**Calculated outward shift of the neighbours and maximum shift of a host atom of boron vacancies**

This table contains 13 boron vacancies. For each, the outward shift of the neighbours and maximum shift of a host atom were calculated with r2SCAN in VASP.

\begin{tabular}{lrrrr}
\hline
crystal & crystal structure & defect & mean outward shift of neighbours (Å) & max. shift of a host atom (Å) \\
\hline
Na3BN2 & P2\_1/c & B vacancy, cell of 23 atoms & -0.774 & 1.7 \\
InBP2 & R3m & B vacancy, cell of 27 atoms & -0.281 & 1.9 \\
RuB2 & Pmmn & B vacancy, cell of 23 atoms & -0.065 & 0.1 \\
Ga2BAs3 & P3m1 & B vacancy, cell of 23 atoms & -0.063 & 0.6 \\
GaB2As3 & Imm2 & B vacancy, cell of 29 atoms & -0.034 & 0.2 \\
Ni20Sn3B6 & Fm-3m & B vacancy, cell of 28 atoms & 0.007 & 0.0 \\
B12AsP & R3m & B vacancy (site 3 of 4), cell of 55 atoms & 0.038 & 0.3 \\
HfB2 & P6/mmm & B vacancy, cell of 23 atoms & 0.041 & 0.0 \\
B3PN2 & P3m1 & B vacancy (next to 4 N), cell of 23 atoms & 0.198 & 0.2 \\
Al3B5N8 & Cm & B vacancy (site 4 of 5), cell of 31 atoms & 0.219 & 0.2 \\
GaPbBO4 & Pnma & B vacancy, cell of 27 atoms & 0.262 & 0.5 \\
BSbO4 & I-4 & B vacancy, cell of 23 atoms & 0.269 & 0.7 \\
B2PN & P3m1 & B vacancy (3-fold site), cell of 35 atoms & 0.379 & 0.4 \\
\hline
\end{tabular}

The outward shift of the neighbours ranges from -0.774 Å for the B vacancy in Na3BN2 to 0.379 Å for the B vacancy in B2PN. In this set, the maximum shift of a host atom does not follow the outward shift of the neighbours in any clear way.